PBE+D3(BJ) calculations performed in the unnamed code provide the layer spacing and band gap of the 8 sheets that contain sulfur collected here.

```
crystal                       form  layer spacing (Å)  band gap (eV)
GaInTeS     turned 180°, S over Ga              8.207           1.02
MoS2                      5 layers              6.008           0.78
Bi2Sb2Te5S                2 layers             10.044           0.49
Hf2TeSe2S                 3 layers              6.314           0.00
MoTeS                     3 layers              6.429           0.00
Zr2TeSeS2                 2 layers              6.139           0.00
ZnSiCS                    3 layers              5.910           0.00
CeSO                      2 layers             13.545           0.00
```

No clear relation between band gap and layer spacing is apparent in this table. The layer spacing ranges from 5.910 Å for ZnSiCS to 13.545 Å for CeSO.